The data set covers 13 films that contain ruthenium. For each of them the table gives the density of states near the Fermi level and work function, calculated with LDA in SIESTA 5.4.2. The structures used here had already been relaxed with PBEsol.

```
crystal          crystal structure                    film  DOS within 0.2 eV of the Fermi level (states/eV per atom)  work function (eV)
Co2Ru(100)                       –  9 Å, Co at the surface                                                        1.4                 4.6
Ru3W(0001)                P6_3/mmc                   8.6 Å                                                        1.0                 4.8
RuB2(100)                        –  7 Å, Ru at the surface                                                        0.3                 5.1
NiPtRu2(11-20)                P3m1                   8.1 Å                                                        1.5                 4.8
RhRu(100)                       C2                   5.7 Å                                                        1.3                 4.8
IrRu(11-20)                WC type                   6.8 Å                                                        1.4                 4.6
V2CoRuGe2(100)              Pmn2_1                   7.6 Å                                                        0.9                 4.7
CoNi2RuSi8(100)                  –  8 Å, Ru at the surface                                                        0.5                 5.1
Al2CuRu(110)                P4/mmm                   4.3 Å                                                        0.6                 4.8
IrRuSi4(11-20)                R-3m                   3.8 Å                                                        0.4                 4.9
Co3RhRu2(100)                    –  9 Å, Rh at the surface                                                        1.5                 4.9
TiTaRu2(100)                  Pmma                   8.8 Å                                                        0.6                 4.5
CoNiRu(010)                   Imm2                   5.3 Å                                                        1.8                 5.0
```

The density of states near the Fermi level is highest for CoNiRu(010), at 1.8 states/eV per atom, and lowest for RuB2(100), at 0.3 states/eV per atom. Across this table, the density of states near the Fermi level shows no clear dependence on the work function.